Calculated minimum direct gaps of crystals that contain boron

The minimum direct gaps of the 12 crystals that contain boron in the following table are calculated values, obtained with vdW-DF-C09 as implemented in SIESTA. The calculations start from structures that had already been relaxed with PBEsol. The mean atomic mass needs no calculation of the crystal and is obtained from the formula alone.

\begin{tabular}{lrrr}
\hline
crystal & structure & mean atomic mass (u) & minimum direct gap (eV) \\
\hline
Al5BAs6 & Pmm2 & 50 & 0.95 \\
Al2BAs3 & P3m1 & 48 & 0.52 \\
AlInB2N4 & R3m & 27 & 0.94 \\
Al2BP3 & P3m1 & 26 & 1.29 \\
AlBP2 & R3m & 25 & 1.52 \\
YAlB2N4 & R3m & 24 & 1.91 \\
ScAlB2N4 & R3m & 19 & 2.68 \\
Al2BN3 & P3m1 & 18 & 4.02 \\
B2PN & I-42d & 17 & 2.33 \\
AlB3PN3 & Cm & 17 & 0.97 \\
AlBN2 & P-4m2 & 16 & 3.01 \\
B6P & R-3m & 14 & 2.48 \\
\hline
\end{tabular}

- The minimum direct gap is largest for Al2BN3, at 4.02 eV, and smallest for Al2BAs3, at 0.52 eV.
- There is a general tendency for the mean atomic mass to be lower in crystals whose minimum direct gap is larger.
- This is not without exceptions. YAlB2N4, whose minimum direct gap of 1.91 eV is larger than that of AlB3PN3 (0.97 eV), has a mean atomic mass of 24 u, which is higher than the 17 u of AlB3PN3.
- Taken separately, the 7 crystals that contain nitrogen average 2.27 eV in minimum direct gap, and the rest average 1.35 eV.
- Going down the group in the series Al2BN3 4.02 eV, Al2BP3 1.29 eV, Al2BAs3 0.52 eV, the minimum direct gap falls at each step.